Values of maximum zone-centre phonon frequency without LO shift, minimum optical phonon frequency and density in crystals of space group I4/mmm

The maximum zone-centre phonon frequency without LO shift, minimum optical phonon frequency and density in this table rest on calculations with MACE-MPA-0+D3(BJ) in MACE and cover 8 crystals of space group I4/mmm. The formula of each crystal fixes its mean atomic mass, so this column is not a calculated result.

```
crystal	max. phonon at Γ, no LO shift (cm⁻¹)	min. optical phonon at Γ (cm⁻¹)	mean atomic mass (u)	density (g/cm³)
Ba4Sb2O	183.2	-53.8	115.55	5.36
Bi2SeO2	430.0	54.9	105.79	9.51
Gd2SO2	529.7	85.9	75.71	7.40
Sr2PbO4	636.0	-65.8	63.78	6.48
Lu2MgO4	921.0	-123.6	62.61	9.25
Ca4Sb2O	348.1	73.7	59.98	3.97
BaO2	928.5	170.5	56.44	5.49
Li2PdH4	1824.4	266.9	17.76	3.29
```

Li2PdH4 shows the highest maximum zone-centre phonon frequency without LO shift in the table, at 1824.4 cm⁻¹, while Ba4Sb2O shows the lowest maximum zone-centre phonon frequency without LO shift, at 183.2 cm⁻¹. The table shows a tendency for the mean atomic mass to be lower when the maximum zone-centre phonon frequency without LO shift is higher. Against the trend, the mean atomic mass of Gd2SO2 is higher than that of Ca4Sb2O, 75.71 u against 59.98 u, although its maximum zone-centre phonon frequency without LO shift is higher, 529.7 cm⁻¹ against 348.1 cm⁻¹.

A negative value in the phonon table marks an imaginary frequency, and an imaginary frequency shows that the structure is not stable in this form.